**A table of films that contain oxygen with their ionisation energy, minimum direct gap and electron affinity**

The following table holds 12 films that contain oxygen. For each of them the ionisation energy, minimum direct gap and electron affinity were calculated with PBE, and the program used was CP2K. The atomic positions and cell shapes come from an earlier relaxation with PBEsol.

```json
[
  {"crystal": "MgSiO3(100)", "crystal structure": "Pnma", "film": "9.9 Å", "ionisation energy (eV)": 6.442, "minimum direct gap (eV)": 3.600, "electron affinity (eV)": 2.9},
  {"crystal": "MgGaInO4(11-20)", "crystal structure": "R3m", "film": "5.0 Å", "ionisation energy (eV)": 5.848, "minimum direct gap (eV)": 1.637, "electron affinity (eV)": 4.2},
  {"crystal": "LiGaO2(11-20)", "crystal structure": "R-3m", "film": "4.4 Å", "ionisation energy (eV)": 5.487, "minimum direct gap (eV)": 2.112, "electron affinity (eV)": 3.5},
  {"crystal": "BaCO3(100)", "crystal structure": "C2/m", "film": "6.7 Å", "ionisation energy (eV)": 5.394, "minimum direct gap (eV)": 3.923, "electron affinity (eV)": 1.5},
  {"crystal": "La3YO6(11-20)", "crystal structure": "P3m1", "film": "3.8 Å", "ionisation energy (eV)": 4.090, "minimum direct gap (eV)": 2.845, "electron affinity (eV)": 1.3},
  {"crystal": "ZrHfO4(010)", "crystal structure": "P2_1/m", "film": "6.9 Å", "ionisation energy (eV)": 7.011, "minimum direct gap (eV)": 4.395, "electron affinity (eV)": 2.6},
  {"crystal": "HfSnO4(010)", "crystal structure": "P2_1/c", "film": "7.2 Å", "ionisation energy (eV)": 7.702, "minimum direct gap (eV)": 2.385, "electron affinity (eV)": 5.3},
  {"crystal": "LaNbSi2O8(100)", "crystal structure": "I-4m2", "film": "3.4 Å", "ionisation energy (eV)": 6.741, "minimum direct gap (eV)": 1.211, "electron affinity (eV)": 5.5},
  {"crystal": "GeSnO4(010)", "crystal structure": "Cmmm", "film": "13.1 Å", "ionisation energy (eV)": 7.635, "minimum direct gap (eV)": 0.905, "electron affinity (eV)": 6.8},
  {"crystal": "MgAlInO4(11-20)", "crystal structure": "R3m", "film": "8.2 Å", "ionisation energy (eV)": 5.835, "minimum direct gap (eV)": 1.972, "electron affinity (eV)": 3.9},
  {"crystal": "LaSbO4(010)", "crystal structure": "Pbcn", "film": "19.4 Å", "ionisation energy (eV)": 5.088, "minimum direct gap (eV)": 2.623, "electron affinity (eV)": 2.5},
  {"crystal": "MgZnO2(10-10)", "crystal structure": "R-3m", "film": "3.5 Å", "ionisation energy (eV)": 5.537, "minimum direct gap (eV)": 1.482, "electron affinity (eV)": 4.1}
]
```

As a rule of thumb, a larger minimum direct gap goes with a smaller electron affinity in this table, with some exceptions. ZrHfO4(010) and La3YO6(11-20) go against the tendency. Although the minimum direct gap of ZrHfO4(010) is larger (4.395 eV versus 2.845 eV), its electron affinity is larger than that of La3YO6(11-20) (2.6 eV versus 1.3 eV). The minimum direct gap is largest for ZrHfO4(010), at 4.395 eV, and smallest for GeSnO4(010), at 0.905 eV.